Computed density, formation energy and volume per atom of crystals of three elements

The table below lists density, formation energy and volume per atom for 17 crystals of three elements, all calculated with LDA in SIESTA.

```
crystal,structure,density (g/cm³),formation energy (eV/atom),volume per atom (Å³)
Pt2Se3S,P2/m,9.48,-0.373,19.2
TaW3Te8,Imm2,9.92,-0.066,24.5
LiAgGe,P6_3/mmc,6.48,-0.207,16.0
ZnRh2O4,spinel,7.44,-1.374,10.7
TaBiS4,P2/m,6.71,-0.895,21.4
Sr2CaBi2,P-3m1,5.83,-0.960,36.1
TiMoN2,Pmm2,7.51,-1.728,9.5
CrCdS2,R3m,4.43,-0.433,21.4
RuWN,R3m,14.65,-0.315,11.3
Ca4Mg7Zn,Amm2,2.19,-0.139,25.0
CdAu3Sn,P3m1,13.73,-0.075,19.9
WMo2N3,P-3m1,11.87,-0.992,9.7
MgSnO2,R3m,4.94,-2.017,14.7
Cu5AuBr6,P3m1,6.21,-0.326,22.1
HfMoO4,P2_1,8.90,-3.056,10.5
AgBiO2,C2/m,8.28,-0.893,17.5
MgAl2O4,R3m,3.66,-3.375,9.2
```

- Sorting by volume per atom mostly sorts by formation energy as well: crystals with a larger volume per atom generally show a higher formation energy.
- The trend breaks for Sr2CaBi2 and LiAgGe. With 36.1 Å³ against 16.0 Å³, the volume per atom of Sr2CaBi2 is larger, while its formation energy of -0.960 eV/atom is lower than the -0.207 eV/atom of LiAgGe.
- The 3 crystals that contain molybdenum have a mean volume per atom of 9.9 Å³, against 19.2 Å³ for the rest.
- Although ZnRh2O4 and HfMoO4 nearly match in volume per atom, at 10.7 Å³ and 10.5 Å³, they are well apart in formation energy, at -1.374 eV/atom and -3.056 eV/atom.
- The largest volume per atom in the table belongs to Sr2CaBi2, at 36.1 Å³, and the smallest to MgAl2O4, at 9.2 Å³.

One thing to remember: with LDA, volumes are usually a bit smaller than measured, and densities a bit higher.